# Computed work function, density of states near the Fermi level, surface energy and mean nearest-neighbour distance for a set of films with (110) faces

This section turns to 9 films with (110) faces, whose work function, density of states near the Fermi level, surface energy and mean nearest-neighbour distance were computed with r2SCAN as implemented in the unnamed plane-wave code and are listed in the table that follows.

```json
[
  {"crystal": "Li(110)", "crystal structure": "fcc", "film": "7.6 Å", "work function (eV)": 2.95, "DOS within 0.2 eV of the Fermi level (states/eV per atom)": 0.44, "surface energy (J/m²)": 0.53, "mean nearest-neighbour distance (Å)": 3.074},
  {"crystal": "LiAg(110)", "crystal structure": "CsCl type", "film": "6.7 Å", "work function (eV)": 3.54, "DOS within 0.2 eV of the Fermi level (states/eV per atom)": 0.28, "surface energy (J/m²)": 0.70, "mean nearest-neighbour distance (Å)": 2.656},
  {"crystal": "Ti2N(110)", "crystal structure": "rutile", "film": "6.9 Å", "work function (eV)": 3.59, "DOS within 0.2 eV of the Fermi level (states/eV per atom)": 0.78, "surface energy (J/m²)": 2.61, "mean nearest-neighbour distance (Å)": 2.030},
  {"crystal": "TiTaC2(110)", "crystal structure": "P4/mmm", "film": "6.6 Å", "work function (eV)": 3.61, "DOS within 0.2 eV of the Fermi level (states/eV per atom)": 0.26, "surface energy (J/m²)": 1.68, "mean nearest-neighbour distance (Å)": 2.142},
  {"crystal": "V3GeN(110)", "crystal structure": "Cmcm", "film": "8.6 Å", "work function (eV)": 3.87, "DOS within 0.2 eV of the Fermi level (states/eV per atom)": 0.79, "surface energy (J/m²)": 2.36, "mean nearest-neighbour distance (Å)": 2.031},
  {"crystal": "Ru(110)", "crystal structure": "fcc", "film": "16.0 Å", "work function (eV)": 4.36, "DOS within 0.2 eV of the Fermi level (states/eV per atom)": 1.10, "surface energy (J/m²)": 2.91, "mean nearest-neighbour distance (Å)": 2.609},
  {"crystal": "Mo(110)", "crystal structure": "bcc", "film": "20.1 Å", "work function (eV)": 4.57, "DOS within 0.2 eV of the Fermi level (states/eV per atom)": 0.70, "surface energy (J/m²)": 3.15, "mean nearest-neighbour distance (Å)": 2.690},
  {"crystal": "ScAl2GaP4(110)", "crystal structure": "P4/mmm", "film": "12.9 Å", "work function (eV)": 4.63, "DOS within 0.2 eV of the Fermi level (states/eV per atom)": 0.29, "surface energy (J/m²)": 0.58, "mean nearest-neighbour distance (Å)": 2.494},
  {"crystal": "RuOsB4(110)", "crystal structure": "Pmm2", "film": "9.7 Å", "work function (eV)": 5.42, "DOS within 0.2 eV of the Fermi level (states/eV per atom)": 0.30, "surface energy (J/m²)": 2.17, "mean nearest-neighbour distance (Å)": 1.903}
]
```

- Of all the crystals listed, Ru(110) shows the highest density of states near the Fermi level (1.10 states/eV per atom), while the lowest density of states near the Fermi level belongs to TiTaC2(110) (0.26 states/eV per atom).
- In most cases, a crystal whose surface energy is higher than that of another also has the higher density of states near the Fermi level of the two, though some pairs depart from this pattern.
- The comparison between TiTaC2(110) and Li(110) does not fit this picture. The surface energy of TiTaC2(110) is 1.68 J/m², higher than the 0.53 J/m² of Li(110), but the density of states near the Fermi level of TiTaC2(110) is lower, at 0.26 states/eV per atom compared with 0.44 states/eV per atom.